### Crystals of three elements: calculated volume per atom and minimum direct gap

Listed below are the volume per atom and minimum direct gap of 7 crystals of three elements. All values were calculated at the PBEsol+SOC level, with the unnamed plane-wave code used throughout.

```
crystal                    volume per atom (Å³)  minimum direct gap (eV)
MgTiSe3 (R-3)                             21.65                    0.496
MgSiSe3 (R-3)                             20.99                    0.868
AgGaS2 (I-42d)                            20.94                    0.919
MgHfSe3 (R-3)                             23.39                    1.635
BaZrO3 (cubic perovskite)                 14.61                    3.290
LiH2N (I-4)                                7.70                    3.462
HfSiO4 (I4_1/amd)                         10.76                    5.735
```

A tendency is observed for the minimum direct gap to be smaller where the volume per atom is larger. Not every pair fits. For MgHfSe3 the volume per atom is 23.39 Å³ and the minimum direct gap is 1.635 eV. For MgSiSe3 they are 20.99 Å³ and 0.868 eV. The minimum direct gap of MgHfSe3 is larger, although its volume per atom is larger. The largest minimum direct gap in the table is found for HfSiO4 (5.735 eV), and the smallest for MgTiSe3 (0.496 eV).